**Crystals of space group P3m1: densities of states near the Fermi level**

We calculate the densities of states near the Fermi level of 9 crystals of space group P3m1 with HSE06, using VASP, and collect the values in the table below. We use crystal structures that were relaxed beforehand with r2SCAN. The mean atomic mass in the table is not a result of the calculations but follows from the formula.

```
crystal	mean atomic mass (u)	DOS within 0.2 eV of the Fermi level (states/eV per atom)
CoNiRuSi6	43	0.254
Zr2NbSiC4	44	0.336
Ti2TaSiC4	44	0.245
Ga4AsN3	49	0.061
CoNiPtSi6	53	0.124
Si3Ge3SnC	54	0.016
Hf2NbSiC4	66	0.372
Ge3Sn	84	0.020
In2NiAgAu	119	0.339
```

The table shows no clear relation between the density of states near the Fermi level and the mean atomic mass. The density of states near the Fermi level ranges from 0.016 states/eV per atom for Si3Ge3SnC to 0.372 states/eV per atom for Hf2NbSiC4. With 0.336 states/eV per atom and 0.339 states/eV per atom, the density of states near the Fermi level of Zr2NbSiC4 and In2NiAgAu is almost equal, while the mean atomic mass is 44 u for Zr2NbSiC4 and 119 u for In2NiAgAu.